Here are 7 crystals of space group Imm2 that contain iridium, each with its volume per atom, longitudinal speed of sound and bulk modulus as calculated using MACE-MPA-0 in MACE.

```
crystal	volume per atom (Å³)	longitudinal speed of sound (km/s)	bulk modulus (GPa)
CoIrRu	13.20	5.98	293.47
Ti3Al3CoIr2Ru3	13.97	6.40	239.58
NbIrRu2O8	11.34	6.52	236.82
Fe2Ni4Ir3	12.53	5.26	234.59
NbRhIr2O8	11.42	6.05	232.60
Ti3Al3Co2IrRu3	13.67	6.69	227.37
CoNiIrSi6	13.96	6.04	170.55
```

CoIrRu has the highest bulk modulus in the table, 293.47 GPa, and CoNiIrSi6 the lowest bulk modulus, 170.55 GPa. The longitudinal speed of sound and the bulk modulus show no clear relation to each other here. Although NbRhIr2O8 and CoNiIrSi6 barely differ in longitudinal speed of sound (6.05 km/s and 6.04 km/s), their bulk modulus is clearly different (232.60 GPa and 170.55 GPa). The 4 crystals that contain ruthenium have a mean bulk modulus of 249.31 GPa, against 212.58 GPa for the rest.